**Calculated lattice parameter a and band gap for crystals of space group P4/mbm that contain tin**

Below, the lattice parameter a and band gap of 7 crystals of space group P4/mbm that contain tin are shown. These values were obtained from PBEsol calculations in VASP.

| crystal | a (Å) | band gap (eV) |
|---|---|---|
| Sr2RuSnO6 | 5.524 | 0.0 |
| Lu2Pd2Sn | 7.521 | 0.0 |
| Pr2Au2Sn | 7.963 | 0.0 |
| Sr2ZrSnO6 | 5.725 | 3.0 |
| Sr2HfSnO6 | 5.704 | 3.0 |
| Sr2TiSnO6 | 5.582 | 2.0 |
| SrSnO3 | 5.673 | 1.7 |

Of all entries, the lattice parameter a of Pr2Au2Sn is largest (7.963 Å). That of Sr2RuSnO6 is smallest (5.524 Å). A clear link between band gap and lattice parameter a is not seen here. Consider Sr2TiSnO6 5.582 Å, Sr2ZrSnO6 5.725 Å, Sr2HfSnO6 5.704 Å. One element is replaced by the next one down its group. The lattice parameter a does not change in one direction.